Computed density, density of states near the Fermi level and mean nearest-neighbour distance across crystals that contain barium

For 7 crystals that contain barium, the density, density of states near the Fermi level and mean nearest-neighbour distance were calculated with PBEsol using GPAW. The results are given below.

\begin{tabular}{lrrr}
\hline
crystal & density (g/cm³) & DOS within 0.2 eV of the Fermi level (states/eV per atom) & mean nearest-neighbour distance (Å) \\
\hline
Ba2Hf2SiCl5 (Immm) & 5.5 & 0.254 & 2.700 \\
BaZrNbPbO6 (F-43m) & 7.5 & 0.315 & 2.197 \\
BaPbBi2 (P4/mmm) & 9.7 & 0.666 & 3.565 \\
BaSrNb2O6 (Fm-3m) & 6.4 & 0.247 & 2.190 \\
BaGe2 (I4\_1/amd) & 5.7 & 0.372 & 2.772 \\
Ba3Al2Sn2 (Immm) & 4.8 & 0.390 & 3.061 \\
Ba2ZrTiSe6 (P-3m1) & 5.7 & 0.308 & 2.761 \\
\hline
\end{tabular}

The highest density of states near the Fermi level in the table belongs to BaPbBi2, at 0.666 states/eV per atom. The lowest density of states near the Fermi level belongs to BaSrNb2O6, at 0.247 states/eV per atom. The mean nearest-neighbour distance is mostly larger where the density of states near the Fermi level is higher, though not in every case. BaZrNbPbO6 and Ba2Hf2SiCl5 run against this tendency: BaZrNbPbO6 has the higher density of states near the Fermi level (0.315 states/eV per atom against 0.254 states/eV per atom), yet its mean nearest-neighbour distance is smaller (2.197 Å against 2.700 Å).